Computed density, lattice parameter b and lattice parameter a of crystals of space group Pm that contain carbon

Each row holds one of 8 crystals of space group Pm that contain carbon. The columns give the density, lattice parameter b and lattice parameter a, calculated with PBE in CP2K 2026.2.

| crystal | density (g/cm³) | b (Å) | a (Å) |
|---|---|---|---|
| HfTaC2 | 13.68 | 3.2049 | 5.5503 |
| HfTa2W2MoC6 | 13.60 | 3.1372 | 5.4363 |
| Hf4Nb2C3N3 | 11.51 | 3.2197 | 5.5934 |
| ScRh6C2S2 | 8.19 | 3.2742 | 6.9244 |
| Zr4Nb2C3N3 | 7.16 | 3.2558 | 5.6552 |
| Ti4Nb2C3N3 | 6.13 | 3.0675 | 5.3323 |
| Si6GeSn2PbC6 | 4.87 | 3.2465 | 5.3697 |
| Si6GeC | 2.93 | 3.6549 | 6.0943 |

- The largest value of the lattice parameter a is 6.9244 Å, for ScRh6C2S2. The smallest is 5.3323 Å, for Ti4Nb2C3N3.
- The lattice parameter a mostly rises with the lattice parameter b. Crystals with a larger lattice parameter b usually show a larger lattice parameter a.
- Against the trend, the lattice parameter a of Si6GeSn2PbC6 is smaller than that of HfTaC2, at 5.3697 Å against 5.5503 Å. This holds although the lattice parameter b of Si6GeSn2PbC6 is larger, at 3.2465 Å against 3.2049 Å.
- In the series Ti4Nb2C3N3 5.3323 Å, Zr4Nb2C3N3 5.6552 Å, Hf4Nb2C3N3 5.5934 Å, only one element changes, moving down its group. The lattice parameter a rises at some steps and falls at others.

Volumes calculated with PBE tend to be slightly larger than measured ones. The densities come out slightly too low as a result. These calculations do not tell whether each crystal can be made. A few of them have only been described on paper.